Data brief: outward shift of the neighbours and maximum shift of a host atom of point defects in crystals that contain cobalt

Below are outward shift of the neighbours and maximum shift of a host atom of 10 point defects in crystals that contain cobalt. None of the values is measured. They were computed in LAMMPS 22 Jul 2025 with EAM.

```
crystal,crystal structure,defect,mean outward shift of neighbours (Å),max. shift of a host atom (Å)
Fe2Co3,I4/mmm,"Fe-on-Co antisite (14-fold site), cell of 25 atoms",0.00,0.0
Al5Co,P2/m,"Al vacancy (next to 8 Al and 4 Co), +2% biaxial strain in the (001) plane, cell of 23 atoms",-0.06,0.2
Fe2CoNi4Pd,Pmmm,"Ni-on-Fe antisite, cell of 32 atoms",0.00,0.0
CoNiCu,I4mm,"Ni vacancy, cell of 26 atoms",-0.02,0.0
CoNiPt,P3m1,"Co-on-Ni antisite, cell of 27 atoms",0.00,0.0
FeCo,CsCl type,"Co vacancy, cell of 31 atoms",-0.07,0.1
Al6CoPt3,P3m1,"Co-on-Al antisite (site 4 of 6), cell of 30 atoms",-0.05,0.1
Co2NiPt,P4/mmm,"Co-on-Ni antisite, cell of 32 atoms",0.00,0.0
Fe4Co3Ni,I4/mmm,"Ni vacancy, cell of 31 atoms",-0.08,0.1
CoPt,P4/mmm,"Pt vacancy, cell of 31 atoms",-0.06,0.1
```

The maximum shift of a host atom and the outward shift of the neighbours tend to move in opposite directions. Crystals with a larger maximum shift of a host atom mostly have a smaller outward shift of the neighbours. Not every pair fits. For the Al vacancy in Al5Co, the maximum shift of a host atom is 0.2 Å, larger than the 0.1 Å of the Ni vacancy in Fe4Co3Ni. Its outward shift of the neighbours of -0.06 Å is larger than the -0.08 Å of the Ni vacancy in Fe4Co3Ni.